Crystals of three elements: density and mean nearest-neighbour distance

To get a feel for how such data can be read, we start from a table of 16 crystals of three elements. Their density and mean nearest-neighbour distance were calculated with LDA in CP2K. The mean atomic mass in the table is not a result of the calculations. It follows directly from the chemical formula.

\begin{tabular}{lrrrr}
\hline
crystal & structure & mean atomic mass (u) & density (g/cm³) & mean nearest-neighbour distance (Å) \\
\hline
TiSi3O8 & P3m1 & 22 & 1.965 & 1.62 \\
Sc2BN3 & P-3m1 & 24 & 4.398 & 2.05 \\
ZnSiO3 & R32 & 28 & 5.412 & 1.82 \\
MgZnO2 & P-4m2 & 30 & 4.345 & 1.96 \\
Al3InN4 & Pmm2 & 31 & 4.635 & 1.91 \\
NaTiS2 & R-3m & 34 & 3.308 & 2.51 \\
Si3Sn4C9 & P3m1 & 42 & 5.550 & 1.88 \\
InAlN2 & Cm & 42 & 5.661 & 1.94 \\
Ni3Cu3Si2 & Pmm2 & 53 & 8.256 & 2.43 \\
Al3Sb2N & Imm2 & 56 & 4.592 & 2.15 \\
Zn2HgO3 & P3m1 & 63 & 8.099 & 1.97 \\
GaCI & P-3m1 & 70 & 6.112 & 2.16 \\
SnSeS & P1 & 77 & 5.504 & 2.60 \\
LaCo2As2 & I4/mmm & 81 & 8.280 & 2.48 \\
Sn2Se3S & P3m1 & 84 & 5.878 & 2.66 \\
In4Sb3As & P-4m2 & 112 & 5.806 & 2.74 \\
\hline
\end{tabular}

Of all the crystals listed, LaCo2As2 has the highest density (8.280 g/cm³) and TiSi3O8 the lowest (1.965 g/cm³). The mean atomic mass and the density generally go up together here: where the mean atomic mass is higher, the density is usually higher too. An exception can be found in SnSeS and Ni3Cu3Si2. With 77 u, SnSeS has a higher mean atomic mass than Ni3Cu3Si2 with 53 u, yet its density (5.504 g/cm³) is lower than the density of Ni3Cu3Si2 (8.256 g/cm³). It may seem surprising that SnSeS is less dense than Ni3Cu3Si2 when its atoms are heavier. The reason is that its volume per atom, 23.105 Å³, is larger than that of Ni3Cu3Si2, 10.632 Å³. Because density is the mean atomic mass divided by this volume, the larger volume lowers the density.

LDA usually gives volumes slightly smaller than measured ones, and so densities that are slightly too high.